# Results for crystals that contain beryllium: density and volume per atom

The following table gives calculated values of the density and volume per atom for 13 crystals that contain beryllium. All calculations were carried out with PBE in VASP 6.6.1.

| crystal | structure | density (g/cm³) | volume per atom (Å³) |
|---|---|---|---|
| BeCdO2 | Pna2_1 | 5.9 | 10.88 |
| Be3SbN | Pm-3m | 5.0 | 10.90 |
| Be4S | Cm | 2.0 | 11.16 |
| LiBe | P1 | 1.1 | 11.98 |
| BeP3 | Cu3Au type | 3.2 | 13.19 |
| BeS | P4_12_12 | 2.3 | 14.56 |
| NaBe3 | Pmmn | 1.4 | 15.31 |
| MgBe3S4 | P-43m | 2.3 | 16.50 |
| Be3Te2S | R-3m | 5.2 | 16.67 |
| ZnBe4Te | P-6m2 | 3.5 | 18.17 |
| Be3Cl2 | C2 | 1.6 | 19.95 |
| Zn2BeSe3 | Imm2 | 4.9 | 21.37 |
| Zn3BeTe4 | I-42m | 5.4 | 27.75 |

Between the volume per atom and the density, no clear relation could be made out for these crystals. Density equals mean atomic mass over volume per atom. When the mass was taken in u and the volume in Å³, a factor of 1.6605 converted the result to g/cm³.